# Computed mean nearest-neighbour distance and density of selected crystals that contain germanium

For 13 crystals that contain germanium, the mean nearest-neighbour distance and density were calculated with MACE-MPA-0 using MACE 0.3.16, and the results are collected in the table below. Note the mean atomic mass column: it comes straight from the formula rather than from the calculations.

```
crystal,structure,mean nearest-neighbour distance (Å),mean atomic mass (u),density (g/cm³)
Si3Ge2PbN8,Pm,1.806,39.20,5.31
MoGe2,P6_222,2.679,80.40,8.66
Si6Ge,R3m,2.371,34.45,2.75
PtIrSiGe,Pmc2_1,2.451,122.00,13.06
Ta2SiGe,Pmmm,2.632,115.65,11.75
Ge2Sn,P6/mmm,2.950,87.99,6.59
InGe2N,P6_3/mmc,2.469,68.52,6.25
GeSnO4,P321,1.834,42.56,3.34
Ge2SnTe2S,Cm,2.721,91.87,5.46
Si3GeSn2N8,Pm,1.807,36.17,4.70
GeSnC2,R3m,1.835,53.84,5.93
TiMoGe4,P2/c,2.642,72.39,7.62
SiGe2,C222_1,2.454,57.78,4.69
```

Crystals with a higher mean atomic mass tend to have a larger mean nearest-neighbour distance as well, although the trend is not perfect. PtIrSiGe and MoGe2 go against this tendency. The mean atomic mass is higher for PtIrSiGe (122.00 u) than for MoGe2 (80.40 u), whereas the mean nearest-neighbour distance of PtIrSiGe, 2.451 Å, is smaller than that of MoGe2, 2.679 Å. The largest mean nearest-neighbour distance here is that of Ge2Sn, 2.950 Å, and the smallest is found for Si3Ge2PbN8, 1.806 Å.